We calculated the electron affinity and ionisation energy of 9 films that contain platinum with PBE, using VASP. The results are listed below. The crystal structures were relaxed with PBEsol before these calculations.

| crystal | crystal structure | film | electron affinity (eV) | ionisation energy (eV) |
|---|---|---|---|---|
| HfPtGe2(100) | Pmn2_1 | 3.8 Å | 4.04 | 4.149 |
| TiPtGe2(100) | Pmn2_1 | 3.7 Å | 4.16 | 4.195 |
| PtP2(001) | Pa-3 | 5.7 Å | 4.87 | 5.388 |
| PdPtSe4(010) | P2_1/c | 11.8 Å | 4.39 | 4.517 |
| ZrPtGe(110) | half-Heusler | 10.8 Å | 3.83 | 3.963 |
| PdPtSe2S2(001) | P2_1/c | 11.2 Å | 4.79 | 5.030 |
| Hf2NiPtGe2(11-20) | R3m | 4.2 Å | 3.80 | 4.051 |
| PtTe2(10-10) | CdI2 type | 3.5 Å | 4.19 | 4.623 |
| NiPtTe2(11-20) | R3m | 3.9 Å | 4.76 | 4.979 |

The electron affinity ranges from 3.80 eV for Hf2NiPtGe2(11-20) to 4.87 eV for PtP2(001). There is a tendency for the electron affinity to be larger when the ionisation energy is higher. Hf2NiPtGe2(11-20) and ZrPtGe(110) run counter to this tendency. The ionisation energy of Hf2NiPtGe2(11-20) (4.051 eV) exceeds that of ZrPtGe(110) (3.963 eV), whereas the electron affinity of Hf2NiPtGe2(11-20) (3.80 eV) is smaller than that of ZrPtGe(110) (3.83 eV). Averaged over the 4 crystals that contain germanium, the electron affinity is 3.96 eV. For the rest it is 4.60 eV.